## Gap between filled and empty levels and maximum atomic spin moment of point defects in crystals that contain germanium

For 8 point defects in crystals that contain germanium, the gap between filled and empty levels and maximum atomic spin moment were calculated with optB88-vdW in SIESTA and are given in the table. The crystal structures were relaxed beforehand with PBEsol.

| crystal | crystal structure | defect | gap between filled and empty levels (eV) | max. spin moment of an atom (μB) |
|---|---|---|---|---|
| Si2GeSnO8 | C2 | Fe-doped, cell of 48 atoms | 0.7 | 3.0 |
| GeO2 | P3_121 | 5.56% N | 1.1 | 0.8 |
| Si2Ge3Sn | Imm2 | Ta-doped, cell of 30 atoms | 0.1 | 0.7 |
| Ge3N4 | P6_3/m | C-doped, cell of 28 atoms | 0.4 | 0.7 |
| ScNbGe2O8 | I-4 | Ge vacancy (site 1 of 2), cell of 23 atoms | 0.1 | 0.7 |
| Si3Ge3N8 | C2 | Ge vacancy (site 1 of 2), cell of 27 atoms | 0.0 | 0.6 |
| Rb2GeSe3 | C2/m | 5.56% I | 0.2 | 0.2 |
| In2SiGeO7 | Cm | 25% Mg | 0.0 | 0.2 |

Where the maximum atomic spin moment is larger, the gap between filled and empty levels is mostly larger too. The tendency fails for Ta-doped Si2Ge3Sn and Rb2GeSe3 with 5.56% I. Although Ta-doped Si2Ge3Sn has the larger maximum atomic spin moment (0.7 μB against 0.2 μB), its gap between filled and empty levels is smaller (0.1 eV against 0.2 eV).